# Computed net spin moment per atom, mean nearest-neighbour distance and density for a set of crystals of three elements

The net spin moment per atom, mean nearest-neighbour distance and density in this table belong to 8 crystals of three elements and result from calculations with LDA in VASP 6.6.1. The column with the mean atomic mass follows from the formula and does not depend on the calculations.

```
crystal   structure  net moment per atom (μB)  mean nearest-neighbour distance (Å)  density (g/cm³)  mean atomic mass (u)
NbVS4         P-6m2                      0.07                               2.3910            4.364                    45
MnMoO4         Cmmm                      0.37                               1.8831            6.128                    36
Fe3NiO        Pm-3m                      1.45                               2.0000            7.980                    48
ZrGa6Fe6       Immm                      0.72                               2.4708            8.450                    65
Fe3Ni4Pt     I4/mmm                      1.31                               2.4584           11.258                    75
InFeO3     P6_3/mmc                      0.50                               1.9399            6.708                    44
ZnCo2Au        C2/m                      0.67                               2.5033           12.694                    95
TiInNi         Amm2                      0.12                               2.4662            7.837                    74
```

As the mean atomic mass rises, the mean nearest-neighbour distance tends to rise too. Fe3Ni4Pt does not fit this tendency: its mean atomic mass is higher than that of ZrGa6Fe6 (75 u against 65 u), yet its mean nearest-neighbour distance is smaller, 2.4584 Å against 2.4708 Å. The mean nearest-neighbour distance is largest for ZnCo2Au, at 2.5033 Å, and smallest for MnMoO4, at 1.8831 Å.